## Calculated lattice parameter a, formation energy and net spin moment per atom for crystals of space group P6_3/mcm that contain gallium

For 12 crystals of space group P6_3/mcm that contain gallium I calculated the lattice parameter a, formation energy and net spin moment per atom with PBE, using VASP 6.6.1, and collected the results below.

\begin{tabular}{lrrr}
\hline
crystal & a (Å) & formation energy (eV/atom) & net moment per atom (μB) \\
\hline
Cr5Ga3Ag & 7.55 & 0.215 & 0.6 \\
V2Mn3Ga3 & 7.38 & -0.018 & 0.9 \\
Ti2Cr3Ga3Au & 7.71 & -0.054 & 0.9 \\
Mn5Ga3B & 7.18 & -0.115 & 1.3 \\
Ti2V3Ga3 & 7.46 & -0.146 & 0.1 \\
V5AlGa3 & 7.57 & -0.156 & 0.0 \\
Hf2Ti3GaNi3 & 7.51 & -0.233 & 0.0 \\
Hf3Cr2Ga3 & 7.75 & -0.285 & 0.0 \\
Hf3Mn2Ga3 & 7.74 & -0.333 & 0.6 \\
Zr3V2GaSn3 & 8.47 & -0.386 & 0.0 \\
Hf3V2Ga3 & 7.78 & -0.399 & 0.0 \\
Zr5Ga3Co & 8.40 & -0.468 & 0.0 \\
\hline
\end{tabular}

As a rule, though with exceptions, the lattice parameter a is smaller where the formation energy is higher. Compare Cr5Ga3Ag and Mn5Ga3B: Cr5Ga3Ag has a formation energy of 0.215 eV/atom and Mn5Ga3B one of -0.115 eV/atom, so Cr5Ga3Ag has the higher formation energy. Its lattice parameter a is larger, though: 7.55 Å for Cr5Ga3Ag, 7.18 Å for Mn5Ga3B.

A further exception: Ti2Cr3Ga3Au has a higher formation energy than Hf2Ti3GaNi3 (-0.054 eV/atom and -0.233 eV/atom), and still its lattice parameter a of 7.71 Å is larger than the 7.51 Å of Hf2Ti3GaNi3. The 3 crystals that contain manganese have a mean lattice parameter a of 7.43 Å, the others one of 7.80 Å. Zr3V2GaSn3 has the largest lattice parameter a in the table at 8.47 Å, and Mn5Ga3B the smallest at 7.18 Å.